For 10 films that contain zinc, I calculated band gap, electron affinity and ionisation energy with LDA in CP2K 2026.2, and the table collects them. For the structures themselves, a prior relaxation with PBE was used.

\begin{tabular}{lrrrrr}
\hline
crystal & crystal structure & film & band gap (eV) & electron affinity (eV) & ionisation energy (eV) \\
\hline
CaZnF4(001) & I4\_1/a & 11.2 Å & 4.674 & 4.02 & 8.69 \\
MgZnF4(100) & P-42\_1m & 9.5 Å & 4.302 & 5.06 & 9.36 \\
Mg5ZnO6(100) & C2/m & 6.4 Å & 2.850 & 2.47 & 5.32 \\
MgZnSe2(11-20) & R3m & 4.1 Å & 2.657 & 3.60 & 6.25 \\
MgZnSeS(11-20) & P3m1 & 12.1 Å & 2.113 & 3.99 & 6.11 \\
MgZnTe2(110) & Pmc2\_1 & 7.8 Å & 2.017 & 3.76 & 5.77 \\
Zn4CdSe5(100) & I-4m2 & 8.2 Å & 1.513 & 4.23 & 5.74 \\
ZnO(110) & zinc blende & 4.9 Å & 1.512 & 4.82 & 6.33 \\
ZnCd3Se2S2(010) & Cm & 8.4 Å & 1.458 & 4.50 & 5.96 \\
K4ZnP2(11-20) & R-3m & 14.1 Å & 0.358 & 2.62 & 2.98 \\
\hline
\end{tabular}

The largest electron affinity in the table belongs to MgZnF4(100) at 5.06 eV, and the smallest to Mg5ZnO6(100) at 2.47 eV. Mostly, the crystals with a higher ionisation energy also show a larger electron affinity. Compare MgZnSe2(11-20) with Zn4CdSe5(100): MgZnSe2(11-20) has the higher ionisation energy, 6.25 eV against 5.74 eV, while its electron affinity of 3.60 eV is smaller than the 4.23 eV of Zn4CdSe5(100). The ionisation energy of MgZnSe2(11-20) (6.25 eV) is close to that of ZnO(110) (6.33 eV). Their electron affinity, however, is 3.60 eV and 4.82 eV respectively.